## Calculated substitution energy, density of states near the Fermi level and distance to the site's neighbours for point defects in crystals that contain tantalum

This table holds calculated substitution energy, density of states near the Fermi level and distance to the site's neighbours for 9 point defects in crystals that contain tantalum. The method was PBE, and the program was the unnamed code.

| crystal | crystal structure | defect | substitution energy (eV) | DOS within 0.4 eV of the Fermi level (states/eV per atom) | mean distance to neighbours (Å) |
|---|---|---|---|---|---|
| Ta2NbN3 | P-6 | C-doped, cell of 36 atoms | 1.278 | 0.11 | 2.1508 |
| TiTaAl4 | Amm2 | Sc-doped, cell of 36 atoms | −0.696 | 0.44 | 2.8814 |
| TaWO4 | P-42_1m | Cl-doped, cell of 24 atoms | 3.451 | 0.34 | 2.4224 |
| TiTa2NbC4 | R3m | Hf-doped, cell of 32 atoms | 0.002 | 0.32 | 2.2587 |
| TaNi3 | Pmmn | Nb-doped, cell of 32 atoms | 0.191 | 0.64 | 2.6089 |
| TiTaSi4 | F222 | Mo-doped, cell of 36 atoms | 0.768 | 0.32 | 2.8566 |
| HfTaC2 | R-3m | Cl-doped, cell of 28 atoms | 2.259 | 0.25 | 2.5353 |
| TiTaAlC | P-3m1 | Zn-doped, cell of 32 atoms | 0.662 | 0.35 | 2.9803 |
| Ta3AlC2 | P6_3/mmc | O-doped, cell of 48 atoms | −0.889 | 0.24 | 2.2866 |

A higher density of states near the Fermi level tends to go with a larger distance to the site's neighbours, though not without exceptions. The tendency fails for Nb-doped TaNi3 and Zn-doped TiTaAlC: density of states near the Fermi level 0.64 states/eV per atom against 0.35 states/eV per atom, distance to the site's neighbours 2.6089 Å against 2.9803 Å. The crystal with the higher density of states near the Fermi level, Nb-doped TaNi3, has the smaller distance to the site's neighbours. Density of states near the Fermi level ranges from 0.11 states/eV per atom for C-doped Ta2NbN3 to 0.64 states/eV per atom for Nb-doped TaNi3.

Neutral defects only. Their energies are for atoms exchanged with the pure elements.